This table contains 9 crystals of space group R3m that contain selenium. Their band gaps were computed with r2SCAN in GPAW 26.7.0. Relaxation of the crystal structures had been carried out with PBEsol before these calculations. No calculation is involved in the mean atomic mass, which is given by the formula of each crystal.

```
crystal     mean atomic mass (u)  band gap (eV)
CdSnTeSe                  109.42          0.000
Hg2TeSe                   151.94          0.000
Cd2TeSe                   107.85          0.684
VCu3Se3S                   63.82          0.997
Zn2TeSe                    84.33          1.092
NaAsTeSe                   76.12          1.139
TaCu3TeSe3                 92.01          1.530
Zn2SeS                     60.45          2.096
CuSeCN                     42.13          2.170
```

A general tendency is observed for the mean atomic mass to fall as the band gap rises. One departure is seen for TaCu3TeSe3, whose band gap of 1.530 eV is larger than the 0.997 eV of VCu3Se3S, while its mean atomic mass of 92.01 u is higher than the 63.82 u of VCu3Se3S. A mean band gap of 0.741 eV is found for the 6 crystals that contain tellurium. The others average 1.754 eV.